### Point defects in crystals that contain indium: change in volume per atom, distance to the site's neighbours and substitution energy

The table below covers 15 point defects in crystals that contain indium. The change in volume per atom, distance to the site's neighbours and substitution energy in it were calculated with PBEsol, using the unnamed code.

```json
[
  {"crystal": "BaInBO3F2", "crystal structure": "P-62c", "defect": "Zn-doped, cell of 48 atoms", "change in volume (%)": 2.162, "mean distance to neighbours (Å)": 1.8146, "substitution energy (eV)": 6.430},
  {"crystal": "ScIn2Cu3O6", "crystal structure": "C2/m", "defect": "N-doped, cell of 36 atoms", "change in volume (%)": 0.143, "mean distance to neighbours (Å)": 1.7803, "substitution energy (eV)": 3.993},
  {"crystal": "Sc2GaInO6", "crystal structure": "R3", "defect": "Cd-doped, cell of 40 atoms", "change in volume (%)": 2.355, "mean distance to neighbours (Å)": 2.2245, "substitution energy (eV)": 3.945},
  {"crystal": "MgIn2S4", "crystal structure": "spinel", "defect": "Ag-doped, cell of 28 atoms", "change in volume (%)": -0.171, "mean distance to neighbours (Å)": 2.4675, "substitution energy (eV)": 3.268},
  {"crystal": "AlIn3N4", "crystal structure": "Pm", "defect": "Ge-doped, cell of 32 atoms", "change in volume (%)": 0.992, "mean distance to neighbours (Å)": 1.9264, "substitution energy (eV)": 2.535},
  {"crystal": "InAgO2", "crystal structure": "R-3m", "defect": "Cd-doped, cell of 28 atoms", "change in volume (%)": 0.278, "mean distance to neighbours (Å)": 2.2833, "substitution energy (eV)": 2.280},
  {"crystal": "Al2In3SbAs4", "crystal structure": "Cm", "defect": "Pb-doped, cell of 30 atoms", "change in volume (%)": 1.701, "mean distance to neighbours (Å)": 2.7664, "substitution energy (eV)": 1.163},
  {"crystal": "Al2InP3", "crystal structure": "P3m1", "defect": "Sn-doped, −2.4% biaxial strain in the (0001) plane, cell of 24 atoms", "change in volume (%)": 0.486, "mean distance to neighbours (Å)": 2.5047, "substitution energy (eV)": 0.965},
  {"crystal": "Sc6InCd", "crystal structure": "P-6m2", "defect": "Zn-doped, cell of 48 atoms", "change in volume (%)": -0.694, "mean distance to neighbours (Å)": 3.0958, "substitution energy (eV)": 0.834},
  {"crystal": "Al2In5P7", "crystal structure": "R3m", "defect": "Ga-doped, cell of 42 atoms", "change in volume (%)": -0.011, "mean distance to neighbours (Å)": 2.4247, "substitution energy (eV)": 0.402},
  {"crystal": "In4Sn3Pb", "crystal structure": "I-42m", "defect": "Al-doped, cell of 32 atoms", "change in volume (%)": -1.332, "mean distance to neighbours (Å)": 2.9588, "substitution energy (eV)": 0.361},
  {"crystal": "ZnIn2SnAs4", "crystal structure": "I-42m", "defect": "Cd-doped, cell of 32 atoms", "change in volume (%)": 1.420, "mean distance to neighbours (Å)": 2.6069, "substitution energy (eV)": 0.256},
  {"crystal": "In2SnBi2", "crystal structure": "C2/m", "defect": "Tl-doped, cell of 30 atoms", "change in volume (%)": 0.339, "mean distance to neighbours (Å)": 3.1635, "substitution energy (eV)": -0.019},
  {"crystal": "In2CoAu2", "crystal structure": "P3m1", "defect": "Li-doped, cell of 30 atoms", "change in volume (%)": -0.774, "mean distance to neighbours (Å)": 2.7947, "substitution energy (eV)": -0.269},
  {"crystal": "In", "crystal structure": "I4/mmm", "defect": "Li-doped, cell of 32 atoms", "change in volume (%)": -1.242, "mean distance to neighbours (Å)": 3.2352, "substitution energy (eV)": -0.503}
]
```

For substitution energy, the two ends are Zn-doped BaInBO3F2 at 6.430 eV and Li-doped In at −0.503 eV. Now compare substitution energy with distance to the site's neighbours: crystals with a higher substitution energy mostly have a smaller distance to the site's neighbours.

If you compare Pb-doped Al2In3SbAs4 with Ga-doped Al2In5P7, it goes against the trend. Pb-doped Al2In3SbAs4 has the higher substitution energy (1.163 eV against 0.402 eV), and still its distance to the site's neighbours (2.7664 Å) is larger than that of Ga-doped Al2In5P7 (2.4247 Å). Going by the trend, Zn-doped Sc6InCd has the higher substitution energy, 0.834 eV against 0.256 eV for Cd-doped ZnIn2SnAs4, so one would expect the usual ordering in distance to the site's neighbours. It does not hold here either, since 3.0958 Å for Zn-doped Sc6InCd is larger than 2.6069 Å for Cd-doped ZnIn2SnAs4. Averaged over the 4 crystals that contain oxygen, the substitution energy is 4.162 eV, while the others come to 0.818 eV. These are neutral defects. Their energies are given for exchanging atoms with the pure elements.